What follows is a table of defect formation energy, maximum shift of a host atom and outward shift of the neighbours for 7 point defects in crystals that contain oxygen, all of it calculated with PET-OMat-S in UPET 0.3.1.

```
crystal	crystal structure	defect	defect formation energy (eV)	max. shift of a host atom (Å)	mean outward shift of neighbours (Å)
HfSiO4	I4_1/amd	Si-on-Hf antisite, cell of 36 atoms	6.97	0.33	0.0
GaBO3	R-3c	B-on-Ga antisite, cell of 40 atoms	1.28	0.23	-0.1
NaLiTa2O4	P-3m1	Na-on-Li antisite, −0.8% biaxial strain in the (0001) plane, cell of 32 atoms	1.04	0.08	0.1
Zn2CdO3	Cm	Cd-on-Zn antisite (site 2 of 4), cell of 36 atoms	0.97	0.21	0.2
CuAg7O4	R-3m	Ag vacancy (site 2 of 3), cell of 23 atoms	0.55	0.16	0.2
ZrHfO4	P2_1	Hf-on-Zr antisite, cell of 24 atoms	-0.31	0.02	0.0
MgZnO2	P3m1	Mg-on-Zn antisite, cell of 36 atoms	-2.37	0.04	0.0
```

I see a general tendency for the defect formation energy to be higher when the maximum shift of a host atom is larger. It is a tendency, not a law. The tendency does not hold for the Cd-on-Zn antisite in Zn2CdO3 compared with the Na-on-Li antisite in NaLiTa2O4. Although the maximum shift of a host atom of the Cd-on-Zn antisite in Zn2CdO3 is larger (0.21 Å against 0.08 Å), its defect formation energy, 0.97 eV, is lower than the 1.04 eV of the Na-on-Li antisite in NaLiTa2O4. The highest defect formation energy in the table belongs to the Si-on-Hf antisite in HfSiO4, at 6.97 eV, and the lowest to the Mg-on-Zn antisite in MgZnO2, at -2.37 eV. All defects here are neutral, and I give their energies for atoms exchanged with the pure elements.